# Computed density and lattice parameter a for a set of crystals of space group P4/mmm that contain cobalt

Calculated values (optB86b-vdW, VASP) of the density and lattice parameter a are tabulated for 10 crystals of space group P4/mmm that contain cobalt.

```
crystal  density (g/cm³)  a (Å)
HfGa5Co            8.811  4.104
TlCoF3             7.613  4.093
Al2Co              4.236  4.090
RbCoF3             4.836  4.084
KCoF3              3.883  4.028
Co2NiSn            9.679  3.687
MnFeCo6            9.157  3.482
Ta2CoRu           14.519  3.043
Nb2CoRu            9.512  3.032
CoRuMo2           10.707  2.699
```

Where the density is higher, the lattice parameter a is mostly smaller. Against the tendency, the lattice parameter a of HfGa5Co is larger than that of KCoF3 (4.104 Å against 4.028 Å), although HfGa5Co has the higher density (8.811 g/cm³ against 3.883 g/cm³). Averaged over the 3 crystals that contain ruthenium, the lattice parameter a is 2.925 Å. Over the remaining crystals it is 3.938 Å.